This memo reports density, formation energy and volume per atom for 17 crystals of four elements. All values come from AM05 calculations in VASP 6.6.1.

```
crystal	structure	density (g/cm³)	formation energy (eV/atom)	volume per atom (Å³)
RbSr3AsSe2	P4/mmm	3.79	-1.25	36.4
LiGaSeS	I2_12_12_1	3.61	-0.93	21.6
TaNb2WP4	Amm2	9.25	-0.92	15.1
Ta2NbCN2	Pm	11.89	-0.89	11.5
Ti2MoSiC2	P-6m2	5.82	-0.71	11.6
InTlPb2I6	Amm2	6.03	-0.66	41.2
TaCr2WP4	Amm2	9.22	-0.63	13.3
VCu3SeS3	R3m	4.41	-0.55	19.6
VCu3Se2S2	Cmm2	4.77	-0.53	20.2
Cd4TeSe2S	Pm	5.47	-0.52	29.1
Ta2Mo2Si5Ge3	Amm2	8.82	-0.45	14.3
Al3GaAs2P2	R3m	3.47	-0.44	21.7
TaVMoC2	R3m	10.43	-0.42	11.2
Mn2NiPd3Ge3	Amm2	9.40	-0.31	13.8
Al3GaSb2As2	R3m	4.32	-0.19	26.2
AlAgPtRu	F-43m	12.33	-0.14	14.5
In4BiSbP2	Pmm2	5.76	-0.05	30.7
```

Crystals with a larger volume per atom mostly have a lower density. Compare InTlPb2I6 and LiGaSeS. The volume per atom of InTlPb2I6 is larger, 41.2 Å³ against 21.6 Å³, yet its density of 6.03 g/cm³ is higher than the 3.61 g/cm³ of LiGaSeS. Although InTlPb2I6 has more volume per atom than LiGaSeS, it has the higher density. The mean atomic mass explains this fully: 149.50 u for InTlPb2I6 against 46.92 u for LiGaSeS. Density equals mean atomic mass over volume per atom, so the heavier atoms outweigh the extra room. With a volume per atom of 11.5 Å³ for Ta2NbCN2 and 11.6 Å³ for Ti2MoSiC2, the two match closely, yet their densities differ clearly: 11.89 g/cm³ against 5.82 g/cm³. Splitting the table, the 5 crystals that contain tantalum give a mean density of 9.92 g/cm³, the remaining ones 5.76 g/cm³.